**Computed outward shift of the neighbours and maximum shift of a host atom for a set of point defects in crystals that contain aluminium**

The table below gives the outward shift of the neighbours and maximum shift of a host atom of 16 point defects in crystals that contain aluminium, as calculated with GFN1-xTB in tblite.

| crystal | crystal structure | defect | mean outward shift of neighbours (Å) | max. shift of a host atom (Å) |
|---|---|---|---|---|
| AlInP2 | P-4m2 | In vacancy, −1% biaxial strain in the (001) plane, cell of 31 atoms | -0.22 | 0.3 |
| AlB4P5 | Cm | B vacancy (site 3 of 4), cell of 29 atoms | -0.18 | 0.4 |
| Al4SbAs2P | P-42m | As-on-Sb antisite, cell of 64 atoms | -0.15 | 0.1 |
| AlB5As6 | Pm | B vacancy (site 4 of 5), cell of 23 atoms | -0.14 | 0.2 |
| AlGa6As7 | R3m | Al-on-Ga antisite (site 1 of 6), cell of 42 atoms | -0.07 | 0.1 |
| Al2Ga4As3P3 | Pm | Al-on-Ga antisite (next to 2 As and 2 P), cell of 24 atoms | -0.06 | 0.1 |
| Al5As4P | Cm | P-on-As antisite (site 4 of 4), cell of 30 atoms | -0.05 | 0.1 |
| Al2AsP | R3m | P-on-Al antisite (next to 1 As and 3 P), cell of 28 atoms | 0.02 | 0.3 |
| Al7GaAs4P4 | Pmm2 | As-on-P antisite (next to 4 Al), cell of 32 atoms | 0.05 | 0.1 |
| GaAlP2 | P-4m2 | P-on-Al antisite, cell of 32 atoms | 0.05 | 0.1 |
| Al2GaP3 | Cm | Ga-on-Al antisite (site 4 of 4), cell of 24 atoms | 0.06 | 0.1 |
| Al5GaAs6 | Cm | Ga-on-Al antisite (site 2 of 5), cell of 36 atoms | 0.07 | 0.1 |
| AlGa2As2P | Imm2 | Ga-on-Al antisite, cell of 30 atoms | 0.07 | 0.1 |
| AlP | Pa-3 | Al vacancy, cell of 31 atoms | 0.17 | 0.6 |
| AlGa2As3 | Imm2 | As-on-Al antisite, cell of 30 atoms | 0.20 | 0.6 |
| Al2InAuP4 | Pmm2 | P vacancy (next to 2 Al and 2 Au), cell of 31 atoms | 0.53 | 0.6 |

The values of the maximum shift of a host atom and those of the outward shift of the neighbours vary independently of one another, as far as this table shows. The largest outward shift of the neighbours in the table belongs to the P vacancy in Al2InAuP4 (0.53 Å). The smallest is that of the In vacancy in AlInP2 (-0.22 Å).